Table of elastic constant C44 and lattice parameter c for crystals of space group R3c that contain oxygen

Below are calculated elastic constant C44 and lattice parameter c for 8 crystals of space group R3c that contain oxygen. Method: MACE-MPA-0, program: MACE.

| crystal | C44 (GPa) | c (Å) |
|---|---|---|
| AlGaO3 | 105.6 | 13.302 |
| AlInO3 | 84.4 | 13.557 |
| MgRuO3 | 80.4 | 13.922 |
| ScFeO3 | 69.0 | 14.150 |
| TiIrO3 | 61.7 | 15.663 |
| YGaO3 | 58.1 | 13.644 |
| NaBiO3 | 48.1 | 14.447 |
| LiNbO3 | 32.9 | 14.204 |

On the whole, elastic constant C44 goes down as lattice parameter c goes up: where the lattice parameter c is larger, the elastic constant C44 tends to be lower. ScFeO3 and YGaO3 go against this. ScFeO3 has the larger lattice parameter c of the two (14.150 Å against 13.644 Å), yet its elastic constant C44 is higher: 69.0 GPa against 58.1 GPa. ScFeO3 and LiNbO3 are close in lattice parameter c, 14.150 Å against 14.204 Å. In elastic constant C44 they sit well apart, 69.0 GPa against 32.9 GPa. Of all the crystals here, AlGaO3 has the smallest lattice parameter c, 13.302 Å, and TiIrO3 the largest, 15.663 Å.